Calculated maximum shift of a host atom, defect formation energy and maximum gap near the Fermi level for point defects in crystals that contain aluminium

For 9 point defects in crystals that contain aluminium, we calculated the maximum shift of a host atom, defect formation energy and maximum gap near the Fermi level with r2SCAN+D3(BJ), using the unnamed code, and collect the results here.

<table>
<tr><th>crystal</th><th>crystal structure</th><th>defect</th><th>max. shift of a host atom (Å)</th><th>defect formation energy (eV)</th><th>max. gap near the Fermi level (eV)</th></tr>
<tr><td>Sc2AlGaO6</td><td>R3</td><td>Sc vacancy (site 2 of 2), cell of 39 atoms</td><td>0.2</td><td>13.64</td><td>4.24</td></tr>
<tr><td>AlGaO3</td><td>C2/m</td><td>O vacancy (next to 1 Al and 3 Ga), cell of 29 atoms</td><td>0.1</td><td>6.48</td><td>3.23</td></tr>
<tr><td>NaLiAl2Se4</td><td>C222_1</td><td>Al vacancy (site 1 of 2), cell of 31 atoms</td><td>1.6</td><td>5.12</td><td>1.47</td></tr>
<tr><td>Al2GaInN4</td><td>I-4</td><td>Ga vacancy, cell of 39 atoms</td><td>0.3</td><td>7.52</td><td>1.38</td></tr>
<tr><td>Al3Ga5Se4S4</td><td>P3m1</td><td>Al-on-Ga antisite (site 2 of 5), cell of 48 atoms</td><td>0.1</td><td>-0.32</td><td>1.16</td></tr>
<tr><td>Al4TeSeS2</td><td>P3m1</td><td>S-on-Te antisite, cell of 72 atoms</td><td>0.1</td><td>-1.88</td><td>1.11</td></tr>
<tr><td>AlIn5N6</td><td>P3m1</td><td>Al interstitial, cell of 37 atoms</td><td>1.9</td><td>2.67</td><td>0.59</td></tr>
<tr><td>AlIn2Cu3O6</td><td>C2/m</td><td>Al-on-Cu antisite (4-fold site), cell of 36 atoms</td><td>0.4</td><td>-0.59</td><td>0.53</td></tr>
<tr><td>AlB2PN2</td><td>Cm</td><td>N vacancy (next to 2 B), cell of 35 atoms</td><td>0.6</td><td>3.39</td><td>0.52</td></tr>
</table>

Of all entries, the Sc vacancy in Sc2AlGaO6 has the highest defect formation energy, at 13.64 eV, and the S-on-Te antisite in Al4TeSeS2 the lowest, at -1.88 eV. As the maximum gap near the Fermi level rises, the defect formation energy mostly rises too, though not in every case. The S-on-Te antisite in Al4TeSeS2 runs against this trend: its maximum gap near the Fermi level is larger than that of the N vacancy in AlB2PN2 (1.11 eV against 0.52 eV), yet its defect formation energy, at -1.88 eV, is lower than the 3.39 eV of the N vacancy in AlB2PN2. Taken as a group, the 4 crystals that contain gallium have a mean defect formation energy of 6.83 eV, while the others have one of 1.74 eV. Each defect is neutral, with its energy given for atoms exchanged with the pure elements.